Calculated surface energy, ionisation energy and band gap for a set of films that contain oxygen

For 8 films that contain oxygen, the surface energy, ionisation energy and band gap given here were obtained from calculations with PBE, performed in VASP 6.6.1.

```
crystal         crystal structure    film  surface energy (J/m²)  ionisation energy (eV)  band gap (eV)
MgO(110)                rock salt  22.5 Å                   2.16                   4.657           2.11
Al4SiO8(001)                 C2/m   7.4 Å                   1.49                   6.511           2.34
Ca4ZnO5(110)                 I4/m  10.6 Å                   1.06                   3.629           2.25
ScPO4(110)               I4_1/amd   9.4 Å                   0.75                   7.845           4.10
TiO2(001)                    Pnma   9.1 Å                   0.73                   6.569           2.46
TaSi2BiO8(100)              I-4m2   3.4 Å                   0.67                   6.557           1.70
VInO4(010)                   P2/c  17.2 Å                   0.46                   6.822           1.62
HgWTeO6(100)              P-42_1m  10.6 Å                   0.31                   7.515           2.39
```

In general, the ionisation energy tends to be lower where the surface energy is higher. A counterexample is provided by ScPO4(110) and TaSi2BiO8(100). With a surface energy of 0.75 J/m², ScPO4(110) exceeds the 0.67 J/m² of TaSi2BiO8(100) in this respect, yet its ionisation energy is higher: 7.845 eV, as opposed to 6.557 eV for TaSi2BiO8(100). The highest ionisation energy in the table belongs to ScPO4(110), with 7.845 eV. The lowest ionisation energy is that of Ca4ZnO5(110), with 3.629 eV.